**Table of band gap, lattice parameter a, density and phonon-limited hole mobility at 300 K for crystals of space group R-3m**

The following table holds calculated values. It gives the band gap, lattice parameter a, density and phonon-limited hole mobility at 300 K for 11 crystals of space group R-3m. The calculations used r2SCAN in VASP. For the mobility, the bands were fitted to HSE06 in VASP, and the electron–phonon couplings come from a GGA in Quantum ESPRESSO.

```
crystal  band gap (eV)  a (Å)  density (g/cm³)  hole mobility at 300 K (cm²/(V s))
NaScS2             2.1   3.76            2.733                                  33
Al4C3              1.7   3.33            2.988                                  24
Ca2SeS             2.6   4.12            3.215                                  38
Mg2SeS             2.6   3.77            3.502                                  34
Ca2TeS             1.8   4.26            3.603                                  62
ScAuS2             1.4   3.80            5.573                                 136
InAuS2             1.3   3.88            6.543                                  30
GaAuS2             1.0   3.60            6.820                                  51
CaHfN2             0.9   3.27            7.894                                 189
ScAuO2             2.2   3.25            8.180                                  87
MgHfN2             1.6   3.17            8.616                                 101
```

Among these crystals, the phonon-limited hole mobility at 300 K is highest for CaHfN2 (189 cm²/(V s)). It is lowest for Al4C3 (24 cm²/(V s)). As a rule, a higher density goes with a higher phonon-limited hole mobility at 300 K in this table. Compare InAuS2 with Ca2SeS. The density is higher for InAuS2 (6.543 g/cm³ against 3.215 g/cm³). The phonon-limited hole mobility at 300 K is lower for InAuS2 (30 cm²/(V s) against 38 cm²/(V s)). This runs against the tendency.